Using GPAW 26.7.0 with SCAN, we computed the densities of states near the Fermi level of 9 crystals that contain arsenic. The results are listed in the table. The atomic positions and cell shapes came from an earlier relaxation with PBEsol. The mean atomic mass followed from the formula and was therefore not one of the calculated results.

```
crystal    structure  mean atomic mass (u)  DOS within 0.2 eV of the Fermi level (states/eV per atom)
TaAs        wurtzite                 127.9                                                       1.05
InAs       rock salt                  94.9                                                       0.53
TaAs       rock salt                 127.9                                                       0.76
Ag6AsP        P4/mmm                  94.1                                                       0.31
Ga4BiAs3        Pmm2                  89.1                                                       0.01
Ga2SbAsP2       Imm2                  66.3                                                       0.12
Cu6AsP        P4/mmm                  60.9                                                       0.29
LaFeAsO       P4/nmm                  71.4                                                       0.43
NiAs       NiAs type                  66.8                                                       0.50
```

- At the top end, the density of states near the Fermi level of TaAs (wurtzite) was 1.05 states/eV per atom. At the bottom end was Ga4BiAs3, with a density of states near the Fermi level of 0.01 states/eV per atom.
- Crystals with a higher density of states near the Fermi level tended to have a higher mean atomic mass as well.
- Cu6AsP and Ga4BiAs3 went against this. With 0.29 states/eV per atom, Cu6AsP had a higher density of states near the Fermi level than Ga4BiAs3, which had 0.01 states/eV per atom. Even so, the mean atomic mass of Cu6AsP, 60.9 u, was lower than that of Ga4BiAs3, 89.1 u.
- Another exception was NiAs compared with Ag6AsP. With 0.50 states/eV per atom, NiAs had the higher density of states near the Fermi level (against 0.31 states/eV per atom for Ag6AsP), yet we obtained a lower mean atomic mass for NiAs, 66.8 u against 94.1 u.
- Splitting the table into the 3 crystals that contain phosphorus and the rest gave a mean density of states near the Fermi level of 0.24 states/eV per atom for the first group and 0.55 states/eV per atom for the second.